**Distance to the site's neighbours and change in volume per atom in tin-doped crystals, computed values**

Below are distance to the site's neighbours and change in volume per atom for 15 tin-doped crystals. All numbers come from GFN1-xTB calculations run in tblite 0.8.0.

```
crystal     crystal structure                                                                defect  mean distance to neighbours (Å)  change in volume (%)
Ti3CN2                  P-3m1                                            Sn-doped, cell of 24 atoms                           2.1322                -2.155
Ti                        fcc                                            Sn-doped, cell of 27 atoms                           2.9878                -0.238
Al2GaP3                    Cm                                            Sn-doped, cell of 24 atoms                           2.6632                -0.121
Al2InP3                  P3m1  Sn-doped, −2.4% biaxial strain in the (0001) plane, cell of 24 atoms                           2.5545                 0.319
Al2Ga6As7P               P3m1                                            Sn-doped, cell of 48 atoms                           2.6946                 0.828
Al7As5P2                  R3m                                            Sn-doped, cell of 56 atoms                           2.6783                 0.901
BP                       Imm2   Sn-doped, −1.2% biaxial strain in the (110) plane, cell of 32 atoms                           2.1494                 1.032
SiGe2                    C2/m                                            Sn-doped, cell of 24 atoms                           2.6367                 1.034
GaAs                   Cmc2_1   Sn-doped, +1% biaxial strain in the (10-10) plane, cell of 32 atoms                           2.6976                 1.230
Al3GaAsP3                Pmm2                                            Sn-doped, cell of 32 atoms                           2.6303                 1.239
Al3AsP2                  P3m1                                            Sn-doped, cell of 54 atoms                           2.5421                 1.299
GaAlAs2                Pmn2_1                                            Sn-doped, cell of 32 atoms                           2.6941                 1.333
Ga3InAs4                  R3m                                            Sn-doped, cell of 48 atoms                           2.6118                 1.359
In4As3P                 P-42m   Sn-doped, +1.6% biaxial strain in the (001) plane, cell of 32 atoms                           2.7816                 1.553
Al4As3P                  Pmm2                                            Sn-doped, cell of 32 atoms                           2.5319                 1.967
```

Of all entries, Sn-doped Al4As3P has the largest change in volume per atom (1.967 %) and Sn-doped Ti3CN2 the smallest (-2.155 %). Within this set, the distance to the site's neighbours cannot be read off from the change in volume per atom. Mean change in volume per atom: 1.301 % for the 9 crystals that contain arsenic, -0.021 % for all others. The change in volume per atom hardly separates Sn-doped BP (1.032 %) from Sn-doped SiGe2 (1.034 %), yet the distance to the site's neighbours does: 2.1494 Å against 2.6367 Å.